### Crystals that contain cadmium: formation energy and mean nearest-neighbour distance

Calculations with PET-OMat-S in UPET 0.3.1 provided the formation energy and mean nearest-neighbour distance for the 9 crystals that contain cadmium in the following table. Mean atomic masses were obtained from the formulas, not from the calculations.

| crystal | structure | formation energy (eV/atom) | mean atomic mass (u) | mean nearest-neighbour distance (Å) |
|---|---|---|---|---|
| CaCdPb | P-62m | -0.40 | 119.9 | 3.141 |
| Cd2SnTeSe2 | P3m1 | -0.40 | 104.8 | 2.932 |
| Cd5Te3Se2 | R3m | -0.51 | 110.3 | 2.759 |
| NaCdAu2Ge2 | Imm2 | -0.17 | 112.4 | 2.748 |
| CdGe4Te3Se2 | I4mm | -0.17 | 94.4 | 2.731 |
| Cd3Te2S | Cm | -0.49 | 104.1 | 2.694 |
| Cd6Te2SeS3 | P31m | -0.55 | 92.1 | 2.633 |
| CdHgSeS | I-4m2 | -0.39 | 106.0 | 2.617 |
| Al2GaCd3As3Se3 | Cm | -0.50 | 76.9 | 2.518 |

Crystals with a larger mean nearest-neighbour distance mostly have a higher mean atomic mass as well. One case against the tendency: CdGe4Te3Se2, with a larger mean nearest-neighbour distance than CdHgSeS (2.731 Å against 2.617 Å), has a mean atomic mass of 94.4 u, which is lower than the 106.0 u of CdHgSeS. Of all entries, CaCdPb has the largest mean nearest-neighbour distance (3.141 Å) and Al2GaCd3As3Se3 the smallest (2.518 Å).